Calculated values of maximum zone-centre phonon frequency without LO shift and lattice parameter a for crystals of space group Fm-3m that contain fluorine

The table lists the maximum zone-centre phonon frequency without LO shift and lattice parameter a of 7 crystals of space group Fm-3m that contain fluorine, calculated with PBEsol in VASP 6.6.1.

| crystal | max. phonon at Γ, no LO shift (cm⁻¹) | a (Å) |
|---|---|---|
| Na2MnF6 | 643 | 7.64 |
| CaSiF6 | 710 | 7.88 |
| Rb2MnF6 | 613 | 8.45 |
| CaZrF6 | 627 | 8.52 |
| Rb2PdF6 | 595 | 8.53 |
| SnF3 | 530 | 8.69 |
| PbF3 | 471 | 8.97 |

The highest maximum zone-centre phonon frequency without LO shift in the table belonged to CaSiF6 (710 cm⁻¹), the lowest to PbF3 (471 cm⁻¹). In general, the maximum zone-centre phonon frequency without LO shift was lower where the lattice parameter a was larger. CaSiF6 and Na2MnF6 went against this tendency. CaSiF6 had the larger lattice parameter a (7.88 Å against 7.64 Å), yet its maximum zone-centre phonon frequency without LO shift (710 cm⁻¹) was higher than that of Na2MnF6 (643 cm⁻¹).